# Computed mean nearest-neighbour distance and formation energy across crystals that contain ruthenium

This page gives calculated mean nearest-neighbour distance and formation energy for 9 crystals that contain ruthenium. The calculations were done in VASP at the r2SCAN level.

| crystal | structure | mean nearest-neighbour distance (Å) | formation energy (eV/atom) |
|---|---|---|---|
| TaRuCN | P6_3mc | 2.02 | -0.18 |
| TiRuMo2C2 | Imm2 | 2.05 | -0.22 |
| RuMoN2 | P6_3/mmc | 2.14 | -0.04 |
| Ni2PtRu2Si10 | R3m | 2.37 | -0.35 |
| NiIr2RuSi8 | Cmmm | 2.38 | -0.42 |
| ZrRuSi | P2_1/m | 2.54 | -0.94 |
| Al8Pt3Ru5 | Pm-3m | 2.56 | -0.98 |
| RuW | Imma | 2.62 | 0.24 |
| GaRu3 | I4/mmm | 2.63 | 0.00 |

There is no clear pattern linking the mean nearest-neighbour distance to the formation energy in this table.